Defect formation energy and density of states near the Fermi level of point defects in crystals that contain vanadium

The defect formation energy and density of states near the Fermi level shown for the following 12 point defects in crystals that contain vanadium were obtained by calculation, with PBEsol as the method and VASP 6.6.1 as the code.

| crystal | crystal structure | defect | defect formation energy (eV) | DOS within 0.4 eV of the Fermi level (states/eV per atom) |
|---|---|---|---|---|
| VZn3 | Cu3Au type | V vacancy, cell of 31 atoms | 1.451 | 0.6 |
| TaVO4 | Cmmm | O vacancy (next to 2 Ta and 1 V), cell of 23 atoms | 6.161 | 0.6 |
| HfVN2 | P-6m2 | N interstitial, +2.4% biaxial strain in the (0001) plane, cell of 37 atoms | 2.388 | 0.5 |
| TiNb2VN4 | P-3m1 | Nb-on-V antisite, cell of 32 atoms | 0.096 | 0.5 |
| HfTiVN3 | P3m1 | Ti-on-Hf antisite, cell of 24 atoms | -0.262 | 0.5 |
| Nb2VWO8 | Cmm2 | O vacancy (site 4 of 4), cell of 23 atoms | 5.952 | 0.4 |
| VAlFe2 | Heusler | Fe-on-Al antisite, cell of 32 atoms | 1.757 | 0.4 |
| TiVO4 | P-42_1m | O vacancy (next to 2 Ti and 1 V), cell of 23 atoms | 3.893 | 0.4 |
| Ti2VCN2 | P3m1 | Ti vacancy (next to 6 N), cell of 23 atoms | 3.925 | 0.3 |
| HfTiV2O8 | Cmm2 | Ti-on-V antisite (site 1 of 2), cell of 24 atoms | -1.959 | 0.3 |
| Zr3Hf2VN6 | C2 | Zr vacancy (site 1 of 3), cell of 35 atoms | 3.140 | 0.3 |
| Sr2VO4 | I4/mmm | V interstitial, cell of 36 atoms | 4.619 | 0.3 |

There is no clear connection between the defect formation energy and the density of states near the Fermi level of these crystals. The defect formation energy ranges from -1.959 eV for the Ti-on-V antisite in HfTiV2O8 to 6.161 eV for the O vacancy in TaVO4. Taking only the 4 crystals that contain hafnium, the defect formation energy averages 0.827 eV. The remaining crystals average 3.482 eV.